Calculated electron affinity and minimum direct gap, films with (100) faces

Below: electron affinity and minimum direct gap for 10 films with (100) faces, as calculated with optB88-vdW in CP2K. Structures used here came from an earlier relaxation with PBE.

| crystal | crystal structure | film | electron affinity (eV) | minimum direct gap (eV) |
|---|---|---|---|---|
| ZrHfO4(100) | I-4m2 | 8.0 Å | 2.99 | 4.3 |
| Sr2MgZnP2F2(100) | – | 8 Å, Mg at the surface | 3.01 | 0.7 |
| Sr2ZnCdP2F2(100) | – | 8 Å, Cd at the surface | 3.30 | 0.4 |
| SiGe4(100) | C2/m | 17.4 Å, H-capped | 3.62 | 0.9 |
| Na6PbO5(100) | I4mm | 11.7 Å | 3.68 | 0.2 |
| Cd4PbSe5(100) | Imm2 | 4.4 Å | 3.75 | 2.1 |
| Cd2SnF6(100) | I4/mmm | 5.9 Å | 4.40 | 2.3 |
| ZnAg2SiSe4(100) | I-4 | 9.0 Å | 4.41 | 1.5 |
| ZnGeN2(100) | Pna2_1 | 8.3 Å | 4.72 | 1.2 |
| Pt3Ge2(100) | Cmcm | 3.5 Å | 5.03 | 0.2 |

Of the crystals in the table, Pt3Ge2(100) had the largest electron affinity (5.03 eV) and ZrHfO4(100) the smallest electron affinity (2.99 eV). The minimum direct gap and the electron affinity did not follow each other in any clear way here.